## Calculated density of states near the Fermi level, change in volume per atom and distance to the site's neighbours across point defects in crystals that contain aluminium

Calculations with r2SCAN in VASP 6.6.1 supplied the density of states near the Fermi level, change in volume per atom and distance to the site's neighbours shown here for 9 point defects in crystals that contain aluminium.

```
crystal	crystal structure	defect	DOS within 0.4 eV of the Fermi level (states/eV per atom)	change in volume (%)	mean distance to neighbours (Å)
AlRu	CsCl type	In-doped, cell of 32 atoms	0.6	1.81	2.75
MnAl12	Im-3	Si-doped, cell of 26 atoms	0.3	-0.58	2.74
Nb2AlC	R-3m	14.3% Ga	0.5	-0.12	3.05
Al5Cu3Ag2	Cm	25% Pt	0.2	-1.21	2.73
AlAg4	R-3m	3.57% In	0.3	0.98	2.92
YAlNi	P-62m	Cu-doped, cell of 27 atoms	0.7	0.62	2.85
Al2Cu	I4/mcm	Li-doped, cell of 24 atoms	0.3	0.50	2.54
AlIr	CsCl type	12.5% Pb	0.5	5.75	2.71
Al2GaIn3Sb3As3	Cm	11.1% Ge	0.1	-0.58	2.60
```

Values of density of states near the Fermi level range from 0.1 states/eV per atom for Al2GaIn3Sb3As3 with 11.1% Ge up to 0.7 states/eV per atom for Cu-doped YAlNi. As a rule, though not always, the entries with a higher density of states near the Fermi level also show a larger change in volume per atom. Consider Nb2AlC with 14.3% Ga and AlAg4 with 3.57% In. Although the density of states near the Fermi level of Nb2AlC with 14.3% Ga is higher (0.5 states/eV per atom against 0.3 states/eV per atom), its change in volume per atom is smaller: -0.12 % against 0.98 %.